**Mean nearest-neighbour distance and surface energy of films with (010) faces**

The table lists the mean nearest-neighbour distance and surface energy of 11 films with (010) faces, calculated with PET-OMAD-S in UPET 0.3.1.

```
crystal          crystal structure    film  mean nearest-neighbour distance (Å)  surface energy (J/m²)
In4Sn(010)                    C2/m   7.1 Å                                3.170                   0.45
WMo(010)                      Pmm2  15.6 Å                                2.679                   3.25
MoGe2(010)                    Pnma   5.2 Å                                2.507                   1.95
Ga3SbAsP(010)                   Cm   6.1 Å                                2.410                   0.65
Pt2SiGe(010)                P2_1/m   3.6 Å                                2.409                   1.16
Ga3InAs2P2(010)                 Cm  10.0 Å                                2.387                   0.70
Ga4InAs2P3(010)                 Cm   5.9 Å                                2.381                   0.75
CuAsS(010)                    Pnma   5.6 Å                                2.202                   0.44
Nb3V2N5(010)                  Amm2  14.3 Å                                2.093                   3.00
YTaO4(010)                    P2/c   5.5 Å                                1.941                   0.69
V2O5(010)                     Pmmn  11.5 Å                                1.688                   0.68
```

- Of all entries, WMo(010) has the highest surface energy, at 3.25 J/m², and CuAsS(010) the lowest surface energy, at 0.44 J/m².
- The data give no clear link between the surface energy and the mean nearest-neighbour distance.
- The 4 crystals that contain arsenic have a mean surface energy of 0.64 J/m², the others a mean of 1.60 J/m².